This table holds calculated values of the longitudinal speed of sound, elastic constant C11 and linear thermal expansion coefficient at 300 K for 11 crystals that contain sulfur. All calculations used PET-OMAD-S and were run in UPET.

| crystal | structure | longitudinal speed of sound (km/s) | C11 (GPa) | linear thermal expansion at 300 K (×10⁻⁶/K) |
|---|---|---|---|---|
| RbCu4S3 | P4/mmm | 3.8 | 87.1 | 33.4 |
| TiSnS4 | I-4 | 2.8 | 21.5 | 25.4 |
| MgS | rock salt | 7.3 | 144.8 | 19.7 |
| KYS2 | R-3m | 5.1 | 92.3 | 16.5 |
| CoSbS | P2_13 | 5.7 | 265.8 | 9.0 |
| SnSO | P2_13 | 4.9 | 146.1 | 7.7 |
| Al2CdS4 | I-4 | 4.7 | 61.5 | 7.7 |
| TiSO | P2_13 | 7.4 | 234.3 | 7.3 |
| Cd2TeS | R3m | 3.4 | 70.9 | 7.3 |
| ZnCd3S4 | P-4m2 | 4.4 | 96.7 | 5.0 |
| ReTeS | F-43m | 3.9 | 126.1 | -0.9 |

The longitudinal speed of sound and the elastic constant C11 broadly follow each other in this table: where one is higher, the other is mostly higher. An example that does not fit is KYS2, whose longitudinal speed of sound (5.1 km/s) is higher than that of ReTeS (3.9 km/s), although its elastic constant C11 (92.3 GPa) is lower than that of ReTeS (126.1 GPa).